The density, volume per atom and formation energy shown for these 16 crystals of space group R3m that contain nitrogen come from PBEsol calculations run in VASP. Mean atomic masses come from the chemical formulas, not from the calculations.

```json
[
  {"crystal": "Sc2AlBN4", "density (g/cm³)": 4.23, "volume per atom (Å³)": 9.0, "mean atomic mass (u)": 23, "formation energy (eV/atom)": -1.0182},
  {"crystal": "B8As3PN4", "density (g/cm³)": 4.38, "volume per atom (Å³)": 9.4, "mean atomic mass (u)": 25, "formation energy (eV/atom)": -0.0341},
  {"crystal": "B5SbP2N2", "density (g/cm³)": 4.26, "volume per atom (Å³)": 10.4, "mean atomic mass (u)": 27, "formation energy (eV/atom)": 0.1051},
  {"crystal": "ZrSi2N4", "density (g/cm³)": 4.65, "volume per atom (Å³)": 10.4, "mean atomic mass (u)": 29, "formation energy (eV/atom)": -1.0610},
  {"crystal": "YSc3Ga3N7", "density (g/cm³)": 5.80, "volume per atom (Å³)": 10.9, "mean atomic mass (u)": 38, "formation energy (eV/atom)": -1.1806},
  {"crystal": "ZrHfNO", "density (g/cm³)": 10.71, "volume per atom (Å³)": 11.6, "mean atomic mass (u)": 75, "formation energy (eV/atom)": -2.2546},
  {"crystal": "CdSiN2", "density (g/cm³)": 5.77, "volume per atom (Å³)": 12.1, "mean atomic mass (u)": 42, "formation energy (eV/atom)": -0.2170},
  {"crystal": "HgSiN2", "density (g/cm³)": 8.61, "volume per atom (Å³)": 12.4, "mean atomic mass (u)": 64, "formation energy (eV/atom)": 0.1024},
  {"crystal": "Y2GaInN4", "density (g/cm³)": 6.87, "volume per atom (Å³)": 12.6, "mean atomic mass (u)": 52, "formation energy (eV/atom)": -0.8885},
  {"crystal": "GaBAsN", "density (g/cm³)": 5.53, "volume per atom (Å³)": 12.7, "mean atomic mass (u)": 42, "formation energy (eV/atom)": -0.3169},
  {"crystal": "ScGaN2", "density (g/cm³)": 4.62, "volume per atom (Å³)": 12.8, "mean atomic mass (u)": 36, "formation energy (eV/atom)": -1.0915},
  {"crystal": "ZrHfN2", "density (g/cm³)": 8.43, "volume per atom (Å³)": 14.7, "mean atomic mass (u)": 74, "formation energy (eV/atom)": -1.5846},
  {"crystal": "ScInN2", "density (g/cm³)": 5.26, "volume per atom (Å³)": 14.8, "mean atomic mass (u)": 47, "formation energy (eV/atom)": -0.8678},
  {"crystal": "GaAuBrN", "density (g/cm³)": 8.60, "volume per atom (Å³)": 17.4, "mean atomic mass (u)": 90, "formation energy (eV/atom)": 0.1481},
  {"crystal": "Al4InAs4N", "density (g/cm³)": 4.20, "volume per atom (Å³)": 21.2, "mean atomic mass (u)": 54, "formation energy (eV/atom)": -0.3004},
  {"crystal": "Ga4In3As5N2", "density (g/cm³)": 5.70, "volume per atom (Å³)": 21.4, "mean atomic mass (u)": 73, "formation energy (eV/atom)": -0.0644}
]
```

GaAuBrN has the highest formation energy in the table (0.1481 eV/atom). The lowest belongs to ZrHfNO (-2.2546 eV/atom). No clear link between the density and the formation energy appears in these data. For YSc3Ga3N7 and CdSiN2, the density is close, at 5.80 g/cm³ and 5.77 g/cm³. The formation energy, at -1.1806 eV/atom and -0.2170 eV/atom, is not. A mean formation energy of -1.6334 eV/atom holds for the 3 crystals that contain zirconium, and one of -0.4326 eV/atom for the others.